### Maximum atomic spin moment, band gap on the k-point mesh and formation energy of crystals of space group R3

This table collects calculated maximum atomic spin moment, band gap on the k-point mesh and formation energy for 13 crystals of space group R3, obtained with PBE+U in VASP 6.6.1. A gap below 0.1 eV counts as zero.

```
crystal      max. spin moment of an atom (μB)  gap on the k-point mesh (eV)  formation energy (eV/atom)
Ti2CrNiO6                                 3.3                          0.00                      -2.716
Nb6FePb2O18                               3.7                          2.38                      -2.716
Mn3PO4F3                                  4.6                          3.31                      -2.585
NaNbCr2O6                                 3.0                          2.28                      -2.518
Mn3SbO4F3                                 4.6                          2.31                      -2.253
Mn3AsO4F3                                 4.6                          2.55                      -2.251
V6MnPb2O18                                4.5                          1.65                      -2.177
TiMnCo2O6                                 3.2                          1.27                      -2.134
VFe3O6                                    4.2                          1.65                      -1.917
MnCrSb2O6                                 4.1                          0.00                      -1.844
Fe2NiMoO6                                 3.8                          1.43                      -1.636
Co2RhSbO6                                 2.7                          0.94                      -1.456
Na2GdAgI6                                 6.9                          2.65                      -1.322
```

Replacing one element by the next in its group decreases the band gap on the k-point mesh each time: Mn3PO4F3 3.31 eV, Mn3AsO4F3 2.55 eV, Mn3SbO4F3 2.31 eV. In general, the maximum atomic spin moment is larger where the band gap on the k-point mesh is larger.

An exception appears when NaNbCr2O6 is compared with MnCrSb2O6. With a band gap on the k-point mesh of 2.28 eV against 0.00 eV, NaNbCr2O6 has the larger band gap on the k-point mesh, while its maximum atomic spin moment (3.0 μB) is smaller than that of MnCrSb2O6 (4.1 μB). Crystals that contain fluorine, 3 in number, have a mean band gap on the k-point mesh of 2.72 eV, while the rest average 1.42 eV.